**Crystals of two elements: Grüneisen parameter, elastic constant C12 and density**

Each row gives Grüneisen parameter, elastic constant C12 and density for one of 17 crystals of two elements. The numbers were calculated with LDA, using VASP 6.6.1.

| crystal | structure | Grüneisen parameter at 300 K | C12 (GPa) | density (g/cm³) |
|---|---|---|---|---|
| AlH3 | R-3c | 0.5 | -6 | 1.60 |
| SrCl2 | fluorite | 1.7 | 26 | 3.33 |
| ScP | rock salt | 1.4 | 37 | 3.57 |
| BaH2 | fluorite | 0.7 | 23 | 3.92 |
| InAs | zinc blende | 0.6 | 48 | 5.73 |
| ZnO | zinc blende | 0.4 | 148 | 5.91 |
| AgCl | rock salt | 2.1 | 55 | 6.19 |
| CuI | zinc blende | 1.2 | 49 | 6.24 |
| NbB2 | P6/mmm | 1.7 | 122 | 7.08 |
| YAg | CsCl type | 1.6 | 66 | 7.35 |
| VCr | CsCl type | 1.6 | 162 | 7.38 |
| SrHg | CsCl type | 1.7 | 30 | 8.32 |
| VMo | CsCl type | 1.7 | 166 | 8.89 |
| HgF2 | fluorite | 2.3 | 95 | 9.68 |
| TaC | rock salt | 2.0 | 136 | 14.79 |
| Pt3Pb | Cu3Au type | 3.2 | 196 | 19.84 |
| HfIr3 | Cu3Au type | 2.2 | 251 | 21.05 |

The largest Grüneisen parameter in the table belongs to Pt3Pb, at 3.2. The smallest belongs to ZnO, at 0.4. The density tends to follow the Grüneisen parameter. Higher values of one mostly come with higher values of the other. An example against the trend: SrCl2 has a Grüneisen parameter of 1.7, CuI one of 1.2. The density of SrCl2 is 3.33 g/cm³, which is lower than 6.24 g/cm³ for CuI. Likewise, AgCl and VCr do not follow the tendency. The Grüneisen parameter is larger for AgCl (2.1) than for VCr (1.6). The density of AgCl is nonetheless lower (6.19 g/cm³ vs. 7.38 g/cm³).